Calculated effective hole mass, band gap, formation energy and mean nearest-neighbour distance of crystals of space group Cm

Below are 8 crystals of space group Cm. For each one the effective hole mass, band gap, formation energy and mean nearest-neighbour distance were calculated with LDA, using CP2K 2026.2.

```json
[
  {"crystal": "B3AsP2", "hole mass (mₑ)": 0.35, "band gap (eV)": 0.95, "formation energy (eV/atom)": -0.311, "mean nearest-neighbour distance (Å)": 1.9538},
  {"crystal": "AlGa4InAs6", "hole mass (mₑ)": 0.08, "band gap (eV)": 0.47, "formation energy (eV/atom)": -0.330, "mean nearest-neighbour distance (Å)": 2.4440},
  {"crystal": "AlGa4As3P2", "hole mass (mₑ)": 0.17, "band gap (eV)": 1.17, "formation energy (eV/atom)": -0.400, "mean nearest-neighbour distance (Å)": 2.3719},
  {"crystal": "Al3Ga2As2P3", "hole mass (mₑ)": 0.24, "band gap (eV)": 1.33, "formation energy (eV/atom)": -0.502, "mean nearest-neighbour distance (Å)": 2.3649},
  {"crystal": "Ga4TeSe2S", "hole mass (mₑ)": 0.22, "band gap (eV)": 0.62, "formation energy (eV/atom)": -0.530, "mean nearest-neighbour distance (Å)": 2.4232},
  {"crystal": "AlInB2N4", "hole mass (mₑ)": 0.96, "band gap (eV)": 1.03, "formation energy (eV/atom)": -0.863, "mean nearest-neighbour distance (Å)": 1.6034},
  {"crystal": "Al3GaIn2N6", "hole mass (mₑ)": 0.62, "band gap (eV)": 1.79, "formation energy (eV/atom)": -1.047, "mean nearest-neighbour distance (Å)": 1.9218},
  {"crystal": "YScGaN3", "hole mass (mₑ)": 0.48, "band gap (eV)": 1.81, "formation energy (eV/atom)": -1.520, "mean nearest-neighbour distance (Å)": 2.0349}
]
```

There is a trend. A higher formation energy tends to go with a smaller band gap. AlGa4As3P2 has a higher formation energy than Ga4TeSe2S (-0.400 eV/atom against -0.530 eV/atom). Yet its band gap is larger: 1.17 eV against 0.62 eV. The tendency fails for Al3Ga2As2P3 and AlInB2N4 too. For Al3Ga2As2P3, the formation energy is -0.502 eV/atom. For AlInB2N4, it is -0.863 eV/atom. So Al3Ga2As2P3 has the higher formation energy. But the band gap of Al3Ga2As2P3 is 1.33 eV, and that of AlInB2N4 is 1.03 eV. The band gap of Al3Ga2As2P3 is therefore larger. Split the table in two. The 3 crystals that contain nitrogen have a mean band gap of 1.54 eV. The rest have 0.91 eV. Keep in mind that calculations of this kind cannot tell us whether every crystal here can be made. Some are known only on paper.